## Films with (10-10) faces: density of states near the Fermi level, work function and surface energy

The table below lists the density of states near the Fermi level, work function and surface energy of 10 films with (10-10) faces, calculated with LDA in GPAW 26.7.0.

| crystal | crystal structure | film | DOS within 0.2 eV of the Fermi level (states/eV per atom) | work function (eV) | surface energy (J/m²) |
|---|---|---|---|---|---|
| Hf2CN(10-10) | P-3m1 | 10.9 Å | 0.491 | 3.61 | 2.962 |
| YSc2N3(10-10) | P-3m1 | 8.4 Å | 0.364 | 3.88 | 3.333 |
| Al5W(10-10) | P6_322 | 8.4 Å | 0.495 | 4.38 | 2.265 |
| CuSn(10-10) | NiAs type | 3.5 Å | 0.503 | 4.53 | 0.897 |
| InNi(10-10) | P6/mmm | 5.9 Å | 0.683 | 4.56 | 1.627 |
| CuPtSn2(10-10) | P-3m1 | 14.2 Å | 0.404 | 4.60 | 1.128 |
| LiCu2Sn(10-10) | P6_3/mmc | 10.9 Å | 0.351 | 4.92 | 1.728 |
| TaGeC2(10-10) | P6_3mc | 11.3 Å | 0.311 | 4.99 | 1.938 |
| Ru(10-10) | hcp | 9.3 Å | 1.248 | 5.07 | 3.560 |
| PtIr(10-10) | R-3m | 6.3 Å | 1.387 | 5.86 | 2.652 |

The surface energy and the density of states near the Fermi level vary largely independently of each other in these data. At the upper end of the surface energy values is Ru(10-10) with 3.560 J/m². At the lower end is CuSn(10-10) with 0.897 J/m². The 3 crystals that contain tin have a mean surface energy of 1.251 J/m², against 2.620 J/m² for the others.